This table contains 12 crystals that contain phosphorus together with their Young's modulus, bulk modulus and maximum zone-centre phonon frequency without LO shift, each calculated with SevenNet-l3i5 as implemented in SevenNet 0.13.0.

| crystal | Young's modulus (GPa) | bulk modulus (GPa) | max. phonon at Γ, no LO shift (cm⁻¹) |
|---|---|---|---|
| Li2TaPO6 (P4/m) | 295 | 168.7 | 919 |
| SiGeP2O (Cc) | 51 | 26.0 | 747 |
| B3AsP2 (Cmc2_1) | 211 | 147.7 | 729 |
| Ru2AsP (Pmc2_1) | 113 | 142.9 | 456 |
| Al3In2As3P2 (R3m) | 81 | 62.0 | 420 |
| Al4As3P (Amm2) | 85 | 71.7 | 390 |
| TaNbP2 (Pmma) | 110 | 160.4 | 374 |
| NbP (WC type) | 307 | 185.9 | 373 |
| Ga5As2P3 (R3m) | 90 | 65.9 | 341 |
| Ga4SbAs2P (R3m) | 75 | 60.5 | 320 |
| ZrCuP (P-62m) | 121 | 138.6 | 277 |
| BaPd2AsP (P4mm) | 60 | 59.7 | 244 |

The bulk modulus tends to increase with the Young's modulus: crystals whose Young's modulus is higher mostly have a higher bulk modulus. Compared with TaNbP2, ZrCuP has a higher Young's modulus (121 GPa against 110 GPa) and nevertheless a lower bulk modulus (138.6 GPa against 160.4 GPa).